### Effective hole mass and formation energy: crystals of space group P1

Below are 11 crystals of space group P1, each with its effective hole mass and formation energy as calculated with PBEsol in Quantum ESPRESSO.

| crystal | hole mass (mₑ) | formation energy (eV/atom) |
|---|---|---|
| YScTa2O8 | 1.882 | −3.2776 |
| ScAl4Ga2InO12 | 4.412 | −2.6411 |
| MgZnCdO3 | 0.667 | −1.6920 |
| AlGaB2N4 | 2.023 | −0.9113 |
| Si3GeAs4O2 | 0.531 | −0.6132 |
| Li2ZnGeTe2Se2 | 0.341 | −0.6031 |
| SiGe3As4O2 | 0.428 | −0.4521 |
| Zn4SiGe2SnN8 | 0.540 | −0.4027 |
| Al3Ga4As7 | 0.140 | −0.3629 |
| AlGaIn4P6 | 0.179 | −0.2854 |
| AlGaIn2Te6 | 0.298 | −0.2801 |

Crystals with a higher formation energy mostly have a smaller effective hole mass. Compare Zn4SiGe2SnN8 and Li2ZnGeTe2Se2. The formation energy of Zn4SiGe2SnN8 is higher, −0.4027 eV/atom against −0.6031 eV/atom, but its effective hole mass is larger: 0.540 mₑ against 0.341 mₑ. If we group by whether the crystals contain oxygen, the 5 that do average −1.7352 eV/atom in formation energy, and the others −0.4743 eV/atom. The formation energy ranges from −3.2776 eV/atom for YScTa2O8 up to −0.2801 eV/atom for AlGaIn2Te6.